### Distance to the site's neighbours and maximum atomic spin moment of point defects in crystals that contain palladium

Each of the 13 point defects in crystals that contain palladium below appears with its distance to the site's neighbours and maximum atomic spin moment. The values come from calculations with PBE in the unnamed plane-wave code.

| crystal | crystal structure | defect | mean distance to neighbours (Å) | max. spin moment of an atom (μB) |
|---|---|---|---|---|
| Zn2NiPd | Pmmm | Fe-doped, cell of 32 atoms | 2.6750 | 2.356 |
| FePd | R-3m | Co-doped, cell of 32 atoms | 2.6871 | 2.990 |
| Li2PdO2 | Immm | 6.25% N | 2.0577 | 0.369 |
| Co5Pd2 | R-3m | 20% Ni | 2.5493 | 1.883 |
| Fe2Ni2PdPt3 | Cmmm | 12.5% Co | 2.6831 | 3.211 |
| Li3Al2Pd3 | Pmm2 | Fe-doped, cell of 32 atoms | 2.7020 | 2.828 |
| Fe3CoNiPd | Amm2 | 25% Pt | 2.6109 | 2.846 |
| FePd4 | R-3m | 25% Cr | 2.6956 | 3.029 |
| NiAgAuPd | Cm | 11.1% Cu | 2.7609 | 0.467 |
| Mn3PdTe4 | C2/m | Li-doped, cell of 32 atoms | 2.9193 | 3.883 |
| MnCoNiPd | Pmmm | 25% Zn | 2.6543 | 3.381 |
| NiPd5 | P-3m1 | Li-doped, cell of 24 atoms | 2.7695 | 0.963 |
| Fe2CoPd | P4/mmm | 25% Cu | 2.5861 | 2.844 |

Of all entries, Li-doped Mn3PdTe4 shows the largest distance to the site's neighbours (2.9193 Å), while Li2PdO2 with 6.25% N shows the smallest (2.0577 Å). In this set, the maximum atomic spin moment does not follow the distance to the site's neighbours in any recognizable way.